The table lists the mean nearest-neighbour distance and band gap of 9 crystals that contain oxygen, calculated with PBE+D3(BJ) in SIESTA 5.4.2.

| crystal | mean nearest-neighbour distance (Å) | band gap (eV) |
|---|---|---|
| Lu2SO2 (P-3m1) | 2.332 | 3.1 |
| MgSnO2 (Imma) | 2.081 | 1.5 |
| BaNa2SnO4 (C2/m) | 2.257 | 1.5 |
| Li4SO (P4/mmm) | 2.162 | 2.7 |
| La2SO2 (P-3m1) | 2.545 | 3.1 |
| Ba2AgIO6 (Fm-3m) | 2.229 | 0.0 |
| AlGaO3 (Cm) | 1.840 | 3.0 |
| Al2O3 (R-3c) | 1.866 | 5.9 |
| Mg3ZnO4 (Pm-3m) | 2.124 | 2.3 |

Range of the band gap: from 0.0 eV for Ba2AgIO6 to 5.9 eV for Al2O3. No clear link between band gap and mean nearest-neighbour distance is visible here.

PBE+D3(BJ) band gaps: usually smaller than measured.